For 10 crystals of space group Cm, the effective electron mass and minimum direct gap were calculated in GPAW 26.7.0 with WC. The results are tabulated here. All structures had been relaxed with PBEsol prior to the calculations. Mean atomic mass is taken from the formula, not from the calculations.

\begin{tabular}{lrrr}
\hline
crystal & electron mass (mₑ) & minimum direct gap (eV) & mean atomic mass (u) \\
\hline
AlGaO3 & 0.314 & 3.28 & 28.9 \\
AlGaS3 & 0.590 & 1.28 & 38.6 \\
SiGeSnN4 & 0.280 & 1.09 & 39.4 \\
Zn2SO & 0.156 & 1.18 & 44.7 \\
Al2GaIn2P5 & 0.332 & 1.61 & 50.8 \\
Al2GaSb2As & 0.181 & 0.86 & 73.7 \\
Zn4Te2SeS & 0.107 & 0.82 & 78.5 \\
Al2InSb2As & 0.059 & 0.53 & 81.2 \\
Mg2ZnHg2Te5 & 0.070 & 0.64 & 115.3 \\
Pb4Te2SeS & 0.391 & 0.91 & 149.4 \\
\hline
\end{tabular}

The largest effective electron mass belongs to AlGaS3, at 0.590 mₑ. The smallest effective electron mass belongs to Al2InSb2As, at 0.059 mₑ. Where the effective electron mass is larger, the minimum direct gap is usually larger too.

Compare AlGaS3 and AlGaO3: effective electron mass 0.590 mₑ against 0.314 mₑ, minimum direct gap 1.28 eV against 3.28 eV. Despite the larger effective electron mass, AlGaS3 has the smaller minimum direct gap. The 3 crystals that contain zinc have a mean effective electron mass of 0.111 mₑ, the others one of 0.307 mₑ.